### Electron affinity, surface energy and mean nearest-neighbour distance across films that contain zinc

In this section we look at 9 films that contain zinc, whose electron affinity, surface energy and mean nearest-neighbour distance were calculated with PBE in VASP 6.6.1 and are given in the table below.

| crystal | crystal structure | film | electron affinity (eV) | surface energy (J/m²) | mean nearest-neighbour distance (Å) |
|---|---|---|---|---|---|
| ZnHgTeS(11-20) | P3m1 | 6.5 Å | 4.2 | 0.2 | 2.43 |
| Mg2ZnHgTe4(11-20) | R3m | 4.6 Å | 3.4 | 0.2 | 2.70 |
| ZnS(110) | zinc blende | 3.8 Å | 3.3 | 0.3 | 2.27 |
| CaZn2Sb2(11-20) | P-3m1 | 4.5 Å | 3.3 | 0.4 | 2.76 |
| ZnO(100) | P4_2/mnm | 5.6 Å | 4.1 | 0.5 | 1.89 |
| ZnSnO3(001) | C2/m | 6.0 Å | 5.7 | 0.6 | 1.96 |
| MgZnCdO3(11-20) | P3m1 | 8.4 Å | 4.3 | 0.8 | 1.98 |
| Zn2CdO3(010) | Imm2 | 5.1 Å | 4.9 | 0.8 | 1.95 |
| Mg5ZnO6(10-10) | P31m | 5.0 Å | 2.8 | 1.4 | 1.93 |

For the 5 crystals that contain oxygen, the mean surface energy is 0.8 J/m², and for all the others it is 0.3 J/m². On the whole, crystals with a higher surface energy tend to have a smaller mean nearest-neighbour distance, although the trend is not without exceptions. The tendency does not hold for MgZnCdO3(11-20) and ZnO(100). With a higher surface energy (0.8 J/m² against 0.5 J/m²), MgZnCdO3(11-20) still has a larger mean nearest-neighbour distance (1.98 Å against 1.89 Å).